For 13 crystals of space group P-6, the elastic constant C11, elastic constant C33 and volume per atom listed here come from calculations with PET-OMAD-S, carried out in UPET 0.3.1.

| crystal | C11 (GPa) | C33 (GPa) | volume per atom (Å³) |
|---|---|---|---|
| TiTaN2 | 440 | 594 | 10.812 |
| TaNbC2 | 398 | 587 | 11.986 |
| TaVMoP3 | 282 | 418 | 14.135 |
| Hf3Ge3N8 | 184 | 284 | 14.530 |
| V3Ga3N8 | 208 | 277 | 12.824 |
| Ge3Sn3N8 | 131 | 266 | 14.094 |
| Ti3Sn3N8 | 138 | 249 | 15.084 |
| Hf3Sn3N8 | 125 | 240 | 16.646 |
| Sc3V3N8 | 126 | 232 | 14.225 |
| Zr3Sn3N8 | 91 | 216 | 16.823 |
| TaPt6SiGe | 288 | 213 | 15.319 |
| Cd3Ag3AsP2 | 103 | 100 | 18.580 |
| Zr3Si3P8 | 113 | 41 | 18.700 |

At one end of the range stands TiTaN2, whose elastic constant C11 of 440 GPa is the highest here. At the other end is Zr3Sn3N8, with 91 GPa. Broadly speaking, a larger volume per atom goes hand in hand with a lower elastic constant C11 in this table. Not every crystal follows suit. Although TaPt6SiGe exceeds Ge3Sn3N8 in volume per atom, with 15.319 Å³ against 14.094 Å³, its elastic constant C11 of 288 GPa is higher than that of Ge3Sn3N8, which is 131 GPa. In the series Ti3Sn3N8 138 GPa, Zr3Sn3N8 91 GPa, Hf3Sn3N8 125 GPa, one element moves down its group, but the elastic constant C11 does not follow a single direction.